For 7 crystals of space group P3m1 that contain nitrogen, we calculated the volume per atom and band gap with r2SCAN+D4, using VASP, and the results are collected in the table below.

```
crystal  volume per atom (Å³)  band gap (eV)
InB2PN2                10.173            0.0
GaB2PN2                 9.403            0.0
AlB2PN2                 9.108            0.0
Zn2NCl                 16.349            0.3
Zn2BrN                 17.581            0.4
Zn2IN                  19.603            0.6
AlGa2N3                10.995            2.8
```

Of the entries, 3 crystals contain boron, and their mean band gap is 0.0 eV, whereas the remaining crystals average 1.0 eV. As a rule, though not without exceptions, a larger band gap goes along with a larger volume per atom in this set. The trend does not hold for AlGa2N3 and Zn2BrN. Although the band gap of AlGa2N3, 2.8 eV, is larger than that of Zn2BrN, 0.4 eV, its volume per atom is smaller, at 10.995 Å³ against 17.581 Å³.